Density and mean nearest-neighbour distance of crystals that contain arsenic

The table below lists the density and mean nearest-neighbour distance of 13 crystals that contain arsenic, calculated with vdW-DF-cx in SIESTA 5.4.2. The mean atomic mass in the table was taken from the formula, not calculated.

| crystal | structure | mean atomic mass (u) | density (g/cm³) | mean nearest-neighbour distance (Å) |
|---|---|---|---|---|
| Na3AsS3 | R3c | 34 | 2.6 | 2.5512 |
| Al3As2P | I-4m2 | 44 | 3.2 | 2.4399 |
| Al4AsPN2 | P-42m | 30 | 3.2 | 2.0901 |
| B4AsPN2 | P-42m | 22 | 4.0 | 1.7625 |
| Y2AsPSe8 | I-4m2 | 76 | 4.4 | 2.4584 |
| SrVAs2 | P2_1/c | 72 | 4.5 | 2.5516 |
| GaInCdSiAs4 | I-4 | 78 | 5.1 | 2.4723 |
| Ga4AsPN2 | P-42m | 52 | 5.2 | 2.1435 |
| In2CdSiAs4 | I-42m | 84 | 5.2 | 2.4957 |
| GaIn3As4 | P-43m | 89 | 5.4 | 2.5693 |
| In6Sb3As2P | Cm | 103 | 5.4 | 2.6850 |
| In4AsPN2 | P-42m | 74 | 5.8 | 2.3372 |
| Pd2BiAs | P-6m2 | 124 | 10.2 | 2.6914 |

- Of the crystals in the table, Pd2BiAs had the highest density (10.2 g/cm³) and Na3AsS3 the lowest density (2.6 g/cm³).
- In most cases, the crystals with the higher mean atomic mass also showed the higher density.
- Comparing Y2AsPSe8 with Ga4AsPN2 gave an exception. Y2AsPSe8 had a higher mean atomic mass, 76 u against 52 u, and still a density that was lower, 4.4 g/cm³ against 5.2 g/cm³.
- Although the atoms of Y2AsPSe8 were heavier, it was the less dense of the two, because they took up more room: 28.6 Å³ per atom against 16.5 Å³ for Ga4AsPN2.
- Another case that did not fit was In2CdSiAs4 compared with In4AsPN2. With 84 u, In2CdSiAs4 had the higher mean atomic mass of the two (In4AsPN2: 74 u). Its density, however, was lower, with 5.2 g/cm³ for In2CdSiAs4 and 5.8 g/cm³ for In4AsPN2.
- For In2CdSiAs4 the mean atomic mass was higher than for In4AsPN2, yet the density was lower. This followed from the volume per atom, which was 26.7 Å³ for In2CdSiAs4 and 21.3 Å³ for In4AsPN2.